Computed lattice parameter c, maximum zone-centre phonon frequency without LO shift and formation energy of crystals of space group Pbcn that contain oxygen

Each row is one of 7 crystals of space group Pbcn that contain oxygen. The columns hold the lattice parameter c, maximum zone-centre phonon frequency without LO shift and formation energy. We calculated them in MACE with MACE-MPA-0.

```
crystal	c (Å)	max. phonon at Γ, no LO shift (cm⁻¹)	formation energy (eV/atom)
ScTaO4	5.05	823.28	-3.294
YTaO4	5.21	813.21	-3.263
TaAlO4	4.81	812.93	-3.097
TiO2	4.93	792.20	-3.174
NbAlO4	4.82	780.22	-2.900
ZnTe2O5	6.09	751.37	-1.305
SnO2	5.29	680.44	-1.810
```

In most cases a higher formation energy goes with a lower maximum zone-centre phonon frequency without LO shift. TaAlO4 and TiO2 break the pattern. TaAlO4 has the higher formation energy, at -3.097 eV/atom against -3.174 eV/atom. Its maximum zone-centre phonon frequency without LO shift, 812.93 cm⁻¹, is higher than the 792.20 cm⁻¹ of TiO2. The mean maximum zone-centre phonon frequency without LO shift is 816.47 cm⁻¹ for the 3 crystals that contain tantalum. It is 751.06 cm⁻¹ for all the others. The highest maximum zone-centre phonon frequency without LO shift belongs to ScTaO4 (823.28 cm⁻¹). The lowest maximum zone-centre phonon frequency without LO shift belongs to SnO2 (680.44 cm⁻¹).